### Calculated band gaps of crystals that contain germanium

The following table gives the calculated band gaps of 9 crystals that contain germanium. The calculations were carried out with PBE+D3(BJ) in GPAW 26.7.0. The structures used here had previously been relaxed with PBEsol. The column of mean atomic masses is derived from the formulae and does not depend on the calculations.

```json
[
  {"crystal": "GeSn2Pb", "structure": "Pmm2", "band gap (eV)": 0.0, "mean atomic mass (u)": 129.31},
  {"crystal": "Si3GeO8", "structure": "Fmm2", "band gap (eV)": 4.8, "mean atomic mass (u)": 23.74},
  {"crystal": "Si5GeN8", "structure": "Pm", "band gap (eV)": 4.1, "mean atomic mass (u)": 23.22},
  {"crystal": "Ge2N2O", "structure": "Cmc2_1", "band gap (eV)": 2.9, "mean atomic mass (u)": 37.85},
  {"crystal": "BeGeBi2", "structure": "P3m1", "band gap (eV)": 0.0, "mean atomic mass (u)": 124.90},
  {"crystal": "SiGe2Pb", "structure": "R3m", "band gap (eV)": 0.0, "mean atomic mass (u)": 95.14},
  {"crystal": "SiGe2SnO8", "structure": "Immm", "band gap (eV)": 1.8, "mean atomic mass (u)": 35.00},
  {"crystal": "SiGe5N8", "structure": "R-3m", "band gap (eV)": 2.2, "mean atomic mass (u)": 35.95},
  {"crystal": "Si8Ge5C3", "structure": "Cm", "band gap (eV)": 0.0, "mean atomic mass (u)": 38.99}
]
```

A tendency is seen for the band gap to decrease as the mean atomic mass increases: crystals with a higher mean atomic mass mostly show a smaller band gap. An exception is provided by Ge2N2O and SiGe2SnO8. The mean atomic mass is higher for Ge2N2O, at 37.85 u compared with 35.00 u, yet the band gap of Ge2N2O is larger, at 2.9 eV compared with 1.8 eV. Averaged over the 3 crystals that contain oxygen, the band gap amounts to 3.2 eV. For the rest of the table the corresponding mean is 1.1 eV. A band gap calculated with PBE+D3(BJ) is usually smaller than the measured one.